Calculated elastic constant C11, elastic constant C12, elastic constant C13 and Young's modulus of crystals of three elements

We calculated the elastic constant C11, elastic constant C12, elastic constant C13 and Young's modulus of 13 crystals of three elements with PBE+D4, using CP2K, and collect the results here.

```
crystal,C11 (GPa),C12 (GPa),C13 (GPa),Young's modulus (GPa)
ZnSiN2 (R3m),322.8,115,90.88,233.96
Al3AsP2 (I-4m2),154.1,33,62.35,116.73
KBiO2 (R-3m),139.4,48,40.40,99.16
Al2SbP (P-4m2),127.1,27,49.89,95.33
Al3SbAs2 (I-4m2),122.1,26,48.75,92.53
Al2InAs3 (P3m1),118.7,42,35.26,88.96
In3AsP2 (I-4m2),107.0,28,48.87,75.36
Al2SeS (P-6m2),105.8,28,11.11,53.47
BiSbSe3 (R3m),93.7,25,27.26,66.49
GaInS2 (P-6m2),93.0,29,15.04,53.91
Li4SeS (R-3m),78.6,18,17.60,72.21
La2Se2S (P-6m2),75.5,69,12.22,27.95
In2SeS (P-6m2),70.3,25,14.88,43.21
```

Of all the crystals listed, ZnSiN2 has the highest elastic constant C13 (90.88 GPa) and Al2SeS the lowest (11.11 GPa). There is a tendency for the elastic constant C13 and the Young's modulus to rise together, so a higher elastic constant C13 usually comes with a higher Young's modulus.

The trend does not hold for In3AsP2 and KBiO2. With 48.87 GPa against 40.40 GPa, In3AsP2 has the higher elastic constant C13, and still its Young's modulus, at 75.36 GPa, is lower than that of KBiO2, at 99.16 GPa. Averaged over the 5 crystals that contain sulfur, the elastic constant C13 is 14.17 GPa. For the rest of the table it is 50.46 GPa.